# Crystals that contain boron: elastic constant C11, Grüneisen parameter, band gap and heat capacity at 300 K

Below are PBEsol results for 20 crystals that contain boron. The calculations were run in Quantum ESPRESSO and give the elastic constant C11, Grüneisen parameter, band gap and heat capacity at 300 K of each crystal.

| crystal | structure | C11 (GPa) | Grüneisen parameter at 300 K | band gap (eV) | isobaric heat capacity at 300 K (J/(K·mol of atoms)) |
|---|---|---|---|---|---|
| AlBAs2 | R3m | 166.6 | 0.8 | 0.3 | 20.51 |
| YB2C2 | P4/mbm | 538.5 | 1.2 | 0.0 | 14.35 |
| B2PN | P3m1 | 463.5 | 1.1 | 0.0 | 13.25 |
| InB3P4 | I-42m | 225.8 | 0.7 | 0.5 | 17.88 |
| AlBSbN | R3m | 215.7 | 0.8 | 0.0 | 18.53 |
| Sc3PbB | Pm-3m | 199.7 | 1.3 | 0.0 | 21.99 |
| LaB2C2 | P4/mbm | 437.7 | 1.1 | 0.0 | 14.62 |
| BN | zinc blende | 792.2 | 0.8 | 4.3 | 8.12 |
| InB2N3 | P3m1 | 332.7 | 1.6 | 0.5 | 14.61 |
| MgTi3B8 | P6/mmm | 612.4 | 1.3 | 0.0 | 14.90 |
| YRu3B2 | P6/mmm | 381.9 | 2.0 | 0.0 | 21.63 |
| AlBP2 | R3m | 198.2 | 0.7 | 0.3 | 18.67 |
| LaRu3B2 | P6/mmm | 374.7 | 2.1 | 0.0 | 22.05 |
| BP | wurtzite | 412.7 | 0.7 | 0.8 | 14.70 |
| GaBP2 | P-4m2 | 234.8 | 0.7 | 0.2 | 19.14 |
| InBPN | P3m1 | 251.4 | 0.8 | 0.0 | 17.68 |
| Sc3InB | Pm-3m | 168.7 | 1.2 | 0.0 | 22.95 |
| BAs | wurtzite | 332.3 | 0.8 | 1.0 | 17.20 |
| BP | zinc blende | 346.2 | 0.7 | 1.1 | 14.68 |
| Mg3TiB8 | P6/mmm | 479.8 | 1.3 | 0.0 | 16.04 |

In this table, the elastic constant C11 mostly falls as the heat capacity at 300 K rises. A few crystals may depart from this. LaRu3B2 and InB3P4 run against this trend. LaRu3B2 has the higher heat capacity at 300 K (22.05 J/(K·mol of atoms) against 17.88 J/(K·mol of atoms)). Yet its elastic constant C11 is higher, at 374.7 GPa against 225.8 GPa. InB2N3 and MgTi3B8 are almost equal in heat capacity at 300 K. They are far apart in elastic constant C11: 332.7 GPa against 612.4 GPa. Their values of heat capacity at 300 K are 14.61 J/(K·mol of atoms) and 14.90 J/(K·mol of atoms). Of all crystals listed, BN has the highest elastic constant C11 (792.2 GPa). AlBAs2 has the lowest elastic constant C11 (166.6 GPa). Splitting the table helps here. The 3 crystals that contain aluminium average 193.5 GPa in elastic constant C11, and the rest average 387.4 GPa.